Calculations with PBEsol in VASP were carried out for 7 point defects in crystals that contain tungsten. The table lists the resulting maximum shift of a host atom, outward shift of the neighbours, defect formation energy and maximum gap near the Fermi level.

\begin{tabular}{lrrrrrr}
\hline
crystal & crystal structure & defect & max. shift of a host atom (Å) & mean outward shift of neighbours (Å) & defect formation energy (eV) & max. gap near the Fermi level (eV) \\
\hline
WMoO6 & P4mm & W-on-Mo antisite, cell of 32 atoms & 0.018 & 0.01 & -0.79 & 0.2 \\
WSeS & – & S-on-Se antisite, sheet, cell of 36 atoms & 0.046 & -0.01 & -0.54 & 1.8 \\
Ba2ZnWO6 & Fm-3m & W-on-Zn antisite, cell of 40 atoms & 0.069 & -0.07 & 1.00 & 1.8 \\
W3MoO12 & P4 & O vacancy (site 4 of 6), cell of 31 atoms & 0.510 & 0.51 & 2.90 & 0.8 \\
Cd2WMoO8 & P2 & O vacancy (site 1 of 4), cell of 23 atoms & 0.815 & -0.20 & 3.98 & 1.4 \\
ZnCdW2O8 & P2 & O vacancy (site 1 of 4), cell of 23 atoms & 0.857 & -0.22 & 4.25 & 1.4 \\
WO3 & P-42\_1m & W vacancy, cell of 31 atoms & 2.320 & -0.34 & 12.67 & 1.2 \\
\hline
\end{tabular}

Every crystal held the same position whether ordered by maximum shift of a host atom or by defect formation energy. The upper end of the maximum shift of a host atom range was 2.320 Å, for the W vacancy in WO3. The lower end was 0.018 Å, for the W-on-Mo antisite in WMoO6.

The energies listed were for neutral defects, referenced to the pure elements as the source and sink of atoms.